Scope: 17 crystals of four elements. Quantities: bulk modulus and Debye temperature. Method: PBEsol, run in the unnamed plane-wave code.

```
crystal      structure  bulk modulus (GPa)  elastic Debye temperature (K)
Cs2PtCl5F         I4mm                  11                         134.19
ZnHg3Te2Se2         Cm                  48                         157.19
AlIn3BiAs3        Amm2                  51                         208.50
Zn2CdTe2Se          Cm                  51                         209.93
AlGaBiP           P3m1                  57                         244.34
In5AsP3N           R3m                  69                         271.03
Al2Ga2Sb3As         Cm                  57                         284.46
Zn6TeSe3S2          P2                  73                         303.25
Ba6AlGaO10       I-42m                  77                         318.63
Ta2NbWMo2         Cmm2                 245                         320.19
AlGa2In3P6        P3m1                  74                         351.18
TaMoCS            P3m1                 258                         567.87
KBaTi2O6         Fm-3m                 168                         640.55
Ta2Nb2VN5        P-6m2                 346                         713.19
ScAl2GaO6           R3                 217                         753.39
NbMo2CN2          P3m1                 358                         754.57
TiTaVC3           I4mm                 308                         762.35
```

Sorting by bulk modulus shows a tendency: a higher bulk modulus is usually paired with a higher Debye temperature. One exception is Ta2NbWMo2 against KBaTi2O6: Ta2NbWMo2 has the higher bulk modulus (245 GPa against 168 GPa), yet its Debye temperature is lower (320.19 K against 640.55 K).

The comparison of TaMoCS with ScAl2GaO6 gives another exception. The values of bulk modulus are 258 GPa for TaMoCS and 217 GPa for ScAl2GaO6, and those of Debye temperature are 567.87 K and 753.39 K. The bulk modulus of TaMoCS is thus higher, while its Debye temperature is lower. NbMo2CN2 has the highest bulk modulus in the table, 358 GPa, and Cs2PtCl5F the lowest, 11 GPa. Averaged over the 3 crystals that contain niobium, the bulk modulus is 316 GPa. Over the remaining crystals it is 108 GPa.